### Survey of point defects in crystals that contain niobium: distance to the site's neighbours, change in volume per atom and substitution energy

Each of the 10 point defects in crystals that contain niobium in the table has its distance to the site's neighbours, change in volume per atom and substitution energy from a calculation with PET-OMAD-S, run in UPET 0.3.1.

| crystal | crystal structure | defect | mean distance to neighbours (Å) | change in volume (%) | substitution energy (eV) |
|---|---|---|---|---|---|
| NbWMo | P3m1 | Ti-doped, cell of 27 atoms | 2.7525 | -0.473 | -0.202 |
| Nb3Au | Pm-3n | Cu-doped, cell of 32 atoms | 2.8421 | -0.788 | 0.970 |
| Nb3Sn | Pm-3n | Hf-doped, cell of 32 atoms | 3.0794 | 0.575 | -0.084 |
| HfNbAlC | P-3m1 | P-doped, cell of 32 atoms | 2.3339 | 2.562 | 0.659 |
| Ta2NbN3 | R32 | V-doped, cell of 24 atoms | 2.1791 | -1.508 | 0.243 |
| NbWCN | P3m1 | Hf-doped, cell of 36 atoms | 2.2298 | 0.830 | -2.614 |
| NbAlRu2 | Heusler | Cd-doped, cell of 32 atoms | 2.7211 | 0.968 | 2.329 |
| NbB2 | P6/mmm | Ta-doped, +1.2% biaxial strain in the (0001) plane, cell of 24 atoms | 2.4346 | -0.043 | 0.149 |
| TiNb2Mo4 | Fmm2 | Hf-doped, cell of 28 atoms | 2.9921 | 0.696 | 0.309 |
| TaNbN | P3m1 | C-doped, cell of 27 atoms | 2.1636 | 0.396 | 1.006 |

For these crystals, the substitution energy and the change in volume per atom appear unrelated. Cd-doped NbAlRu2 has the highest substitution energy in the table, 2.329 eV, and Hf-doped NbWCN has the lowest, at -2.614 eV.